Table of elastic constant C12, effective hole mass and minimum direct gap for crystals of four elements

The table below lists elastic constant C12, effective hole mass and minimum direct gap for 12 crystals of four elements. All values were calculated with PBE+D3 in CP2K.

| crystal | C12 (GPa) | hole mass (mₑ) | minimum direct gap (eV) |
|---|---|---|---|
| AlInCu2Te4 (I-4) | 45 | 0.1 | 0.437 |
| AlIn2AsP2 (P3m1) | 42 | 0.1 | 0.485 |
| AlBSbAs (R3m) | 36 | 0.2 | 1.243 |
| GaBSbAs (R3m) | 34 | 0.1 | 0.778 |
| Ag2PbAsI (P3m1) | 31 | 0.3 | 0.659 |
| LiIn2AgTe4 (I-4) | 29 | 0.2 | 0.779 |
| AuSbSeS (R3m) | 26 | 0.5 | 1.444 |
| AlGa2As2P (I-4m2) | 24 | 0.2 | 1.155 |
| BaLi4Se2I2 (P4/mmm) | 22 | 0.7 | 1.396 |
| Li4PbSe2I2 (P4/mmm) | 22 | 0.8 | 0.759 |
| CaLi4Se2I2 (P4/mmm) | 22 | 0.6 | 2.472 |
| Cs2AgSbBr6 (Fm-3m) | 18 | 0.4 | 1.944 |

The highest elastic constant C12 belongs to AlInCu2Te4, with 45 GPa. The lowest belongs to Cs2AgSbBr6, with 18 GPa. Elastic constant C12 and effective hole mass mostly move in opposite directions. Where the elastic constant C12 is higher, the effective hole mass is usually smaller. Ag2PbAsI and AlGa2As2P go against this. Ag2PbAsI has the higher elastic constant C12, 31 GPa against 24 GPa. Yet its effective hole mass is larger, 0.3 mₑ against 0.2 mₑ. Likewise, BaLi4Se2I2 and Cs2AgSbBr6 do not follow it. For elastic constant C12, BaLi4Se2I2 comes out at 22 GPa and Cs2AgSbBr6 at 18 GPa, so BaLi4Se2I2 has the higher elastic constant C12. For effective hole mass, BaLi4Se2I2 gives 0.7 mₑ and Cs2AgSbBr6 gives 0.4 mₑ, so the effective hole mass of BaLi4Se2I2 is larger. Averaged over the 3 crystals that contain indium, the elastic constant C12 is 39 GPa. For the rest it is 26 GPa.